Calculated with PBE in the unnamed code, the volume per atom, shear modulus and band gap of 6 crystals of four elements are summarized in the following table. The mean atomic mass is not a calculated quantity but follows directly from the chemical formula.

```
crystal     structure  volume per atom (Å³)  shear modulus (GPa)  mean atomic mass (u)  band gap (eV)
CsRbNi2Cl6      P-6m2                  27.3                 5.83                  54.8            1.2
YSc4AlN6           C2                  11.6               135.22                  31.6            0.3
AlGa2SbAs2       P3m1                  25.9                32.80                  73.0            0.0
Zr2V2WMo         C2/m                  17.5                49.13                  94.0            0.0
Sr2SnBiP2        P4mm                  30.0                21.83                  94.1            0.0
BaCaRu2O6       Fm-3m                  12.6                77.84                  47.6            0.0
```

There is a clear tendency for the volume per atom to be smaller in crystals whose shear modulus is higher. One departure from this trend involves Sr2SnBiP2 and CsRbNi2Cl6: although the shear modulus of Sr2SnBiP2 is higher (21.83 GPa versus 5.83 GPa), its volume per atom, 30.0 Å³, is larger than that of CsRbNi2Cl6, 27.3 Å³. Among the crystals listed, the highest shear modulus is found for YSc4AlN6, at 135.22 GPa, while CsRbNi2Cl6 has the lowest, at 5.83 GPa.

Calculations of this kind do not show whether all of these crystals can be made, and some of them exist only on paper.